The table contains 14 point defects in crystals that contain platinum. For each crystal it shows the change in volume per atom and distance to the site's neighbours, calculated with PBE+D3(BJ) in VASP.

\begin{tabular}{lrrrr}
\hline
crystal & crystal structure & defect & change in volume (\%) & mean distance to neighbours (Å) \\
\hline
PtSnS4 & P2/m & Al-doped, cell of 24 atoms & -5.0 & 2.43 \\
PtPBr & P3m1 & S-doped, cell of 27 atoms & -4.4 & 2.42 \\
Pt4Te4Se3S & P3m1 & 25\% As & -3.0 & 2.54 \\
PdPtTe2 & R3m & P-doped, cell of 28 atoms & -1.8 & 2.32 \\
PtSe2 & CdI2 type & P-doped, cell of 27 atoms & -1.1 & 2.42 \\
Pt4TeSe5S2 & Cm & 25\% As & -0.9 & 2.54 \\
PtTe2 & CdI2 type & 16.7\% Sb & -0.9 & 2.69 \\
Zr2Pt3Se7S3 & P3m1 & 14.3\% As & -0.8 & 2.48 \\
Ti2Pt3Se10 & P-3m1 & 11.1\% Al & 0.2 & 2.53 \\
PtSeS & P3m1 & 6.67\% Bi & 1.1 & 2.72 \\
HfPtSe3S & P3m1 & I-doped, cell of 24 atoms & 1.3 & 2.70 \\
PdPtSe4 & P2/m & I-doped, cell of 24 atoms & 2.5 & 2.69 \\
ZrPtSe4 & P-3m1 & In-doped, cell of 24 atoms & 2.9 & 2.70 \\
Pt5Te2Se3S5 & Cm & 20\% Bi & 10.6 & 2.93 \\
\hline
\end{tabular}

As a rule of thumb for this table, the larger the distance to the site's neighbours, the larger the change in volume per atom. Not every pair of crystals follows it. Al-doped PtSnS4 and P-doped PdPtTe2 do not follow this tendency. Al-doped PtSnS4 has the larger distance to the site's neighbours (2.43 Å against 2.32 Å), but its change in volume per atom is smaller (-5.0 % against -1.8 %).

Pt4Te4Se3S with 25% As and Zr2Pt3Se7S3 with 14.3% As break the tendency too. The distance to the site's neighbours of Pt4Te4Se3S with 25% As is larger, at 2.54 Å compared with 2.48 Å for Zr2Pt3Se7S3 with 14.3% As, but its change in volume per atom is smaller, at -3.0 % compared with -0.8 %. The largest change in volume per atom in the table belongs to Pt5Te2Se3S5 with 20% Bi (10.6 %), and the smallest to Al-doped PtSnS4 (-5.0 %).